## Calculated change in volume per atom and gap between filled and empty levels for point defects in crystals that contain oxygen

Below are the change in volume per atom and gap between filled and empty levels of 7 point defects in crystals that contain oxygen. All values were calculated with PBEsol in Quantum ESPRESSO 7.5.

```json
[
  {"crystal": "ZrO2", "crystal structure": "P2_1/c", "defect": "Y-doped, cell of 24 atoms", "change in volume (%)": 2.4, "gap between filled and empty levels (eV)": 0.0},
  {"crystal": "Nb2O5", "crystal structure": "Pbam", "defect": "H-doped, cell of 28 atoms", "change in volume (%)": -0.3, "gap between filled and empty levels (eV)": 0.0},
  {"crystal": "MnSO4", "crystal structure": "Cmcm", "defect": "4.17% N", "change in volume (%)": -1.9, "gap between filled and empty levels (eV)": 0.2},
  {"crystal": "Na3SbO3", "crystal structure": "I-43m", "defect": "N-doped, cell of 28 atoms", "change in volume (%)": 1.4, "gap between filled and empty levels (eV)": 0.4},
  {"crystal": "In2O3", "crystal structure": "Pbcn", "defect": "12.5% Ga", "change in volume (%)": -3.1, "gap between filled and empty levels (eV)": 1.0},
  {"crystal": "Na2Ta4O11", "crystal structure": "R-3c", "defect": "Ag-doped, cell of 34 atoms", "change in volume (%)": 0.1, "gap between filled and empty levels (eV)": 3.0},
  {"crystal": "ScAlO3", "crystal structure": "R32", "defect": "In-doped, cell of 40 atoms", "change in volume (%)": 2.4, "gap between filled and empty levels (eV)": 4.3}
]
```

No clear connection between the change in volume per atom and the gap between filled and empty levels can be seen in this table.